Crystals of space group P3m1 and their calculated effective electron mass and effective hole mass

Calculated values of the effective electron mass and effective hole mass are reported for 7 crystals of space group P3m1. CP2K was used throughout, with rev-vdW-DF2 as the method. The crystal structures had been relaxed beforehand with r2SCAN. The mean atomic mass was obtained from the formula and not from the calculations.

```
crystal,electron mass (mₑ),hole mass (mₑ),mean atomic mass (u)
Zn3Te2Se,0.080,0.2,88
SnC,0.142,0.3,65
MgZnSeS,0.171,0.4,50
AlGa4BN6,0.261,0.6,33
SiC,0.472,0.6,20
Al5BN6,0.369,0.8,19
Mg4SiGeO8,0.405,2.8,23
```

The smallest effective electron mass is obtained for Zn3Te2Se, with 0.080 mₑ, and the largest for SiC, with 0.472 mₑ. On the whole, crystals with a larger effective electron mass are found to have a lower mean atomic mass. An exception is found for SiC and Al5BN6. The effective electron mass of SiC is larger (0.472 mₑ against 0.369 mₑ), yet its mean atomic mass is higher (20 u against 19 u).